For 10 point defects in crystals that contain sulfur we tabulate the outward shift of the neighbours, maximum gap near the Fermi level and maximum shift of a host atom. These are computed results, obtained with r2SCAN using VASP 6.6.1.

```
crystal    crystal structure                                      defect  mean outward shift of neighbours (Å)  max. gap near the Fermi level (eV)  max. shift of a host atom (Å)
ZnCd3S4                   Cm   S vacancy (site 1 of 4), cell of 31 atoms                                -0.051                               1.594                            0.7
MgZnCd2S4               P3m1                Zn vacancy, cell of 31 atoms                                 0.163                               1.738                            0.3
MgSO4                   Cmcm   O vacancy (3-fold site), cell of 35 atoms                                -0.119                               5.625                            0.2
CoSbS                  P2_13          S-on-Sb antisite, cell of 24 atoms                                -0.151                               0.557                            0.2
CdZnS2                 P-4m2         Zn-on-Cd antisite, cell of 32 atoms                                -0.163                               1.945                            0.2
MoS2                       –   Mo-on-S antisite, sheet, cell of 36 atoms                                 0.034                               0.669                            0.1
Mg2ZnCdS4                R3m  Mg vacancy (site 2 of 2), cell of 31 atoms                                 0.075                               2.230                            0.1
Zn2SeS                 P-4m2          Se-on-S antisite, cell of 32 atoms                                 0.088                               2.176                            0.1
MgSc2S4               spinel         Sc-on-Mg antisite, cell of 28 atoms                                 0.002                               2.149                            0.0
ReSeS                  F-43m          S-on-Se antisite, cell of 24 atoms                                -0.028                               0.600                            0.0
```

Of the crystals listed, the O vacancy in MgSO4 has the largest maximum gap near the Fermi level (5.625 eV) and the S-on-Sb antisite in CoSbS the smallest (0.557 eV). Sorting the crystals by outward shift of the neighbours does not bring any clear order to the maximum gap near the Fermi level. The 4 crystals that contain magnesium have a mean maximum gap near the Fermi level of 2.936 eV, the others a mean of 1.257 eV.